Crystals of space group Pm that contain carbon: formation energy, Poisson's ratio and lattice parameter b

All values in the table were calculated with MACE-MPA-0 using MACE 0.3.16. They cover the formation energy, Poisson's ratio and lattice parameter b of 11 crystals of space group Pm that contain carbon.

\begin{tabular}{lrrr}
\hline
crystal & formation energy (eV/atom) & Poisson's ratio & b (Å) \\
\hline
Si4Ge3Sn3PbC5 & 0.46 & 0.334 & 3.475 \\
Si14GeC & 0.11 & 0.258 & 3.760 \\
Ta3Nb3C5N & -0.28 & 0.363 & 3.025 \\
ZrHf3Si2C2 & -0.37 & 0.294 & 3.286 \\
Ta4NbCr3C4 & -0.37 & 0.322 & 3.061 \\
Nb3WC2N2 & -0.50 & 0.339 & 2.965 \\
NbVCN & -0.56 & 0.347 & 2.774 \\
TiTa2NbV2C4 & -0.57 & 0.310 & 3.065 \\
Ta2NbCN2 & -0.72 & 0.361 & 2.991 \\
Ta3Nb3CN5 & -0.86 & 0.363 & 2.982 \\
Ti2Nb2CN & -0.88 & 0.317 & 3.056 \\
\hline
\end{tabular}

The mean Poisson's ratio is 0.340 for the 8 crystals that contain niobium and 0.295 for all others. Where the Poisson's ratio is higher, the lattice parameter b is usually smaller. Ta3Nb3C5N has a higher Poisson's ratio than Nb3WC2N2, 0.363 against 0.339, but a larger lattice parameter b, 3.025 Å against 2.965 Å. This runs against the trend.